A computational survey of band gaps in crystals that contain mercury

I calculated the band gaps of 11 crystals that contain mercury with HSE06 in the unnamed code and list the results in the table below. Before these calculations, I relaxed the crystal structures with a different method, PBE+D3(BJ). Unlike the other columns, the mean atomic mass requires no calculation and is derived from the formula alone.

```
crystal      structure  mean atomic mass (u)  band gap (eV)
MgHgH3F           Amm2                 41.15           1.26
CaMg2HgO4          R3m                 44.16           2.46
ZnHgH3F           Amm2                 48.00           2.46
CdHgH3F           Amm2                 55.84           2.16
GaHgS2           P-6m2                 83.61           0.48
HgO             P3_221                108.29           2.55
Hg2BrN             R3m                123.77           0.00
HgSe         NiAs type                139.78           0.00
HgSe       zinc blende                139.78           0.00
HgSe            P3_221                139.78           1.19
HgSe          wurtzite                139.78           0.00
```

Among the crystals, 4 contain selenium. Their mean band gap is 0.30 eV, compared with 1.62 eV for the others. A larger band gap mostly goes along with a lower mean atomic mass in this set. Compare HgO and MgHgH3F. The band gap of HgO is larger (2.55 eV against 1.26 eV), but its mean atomic mass is higher (108.29 u against 41.15 u), contrary to the tendency.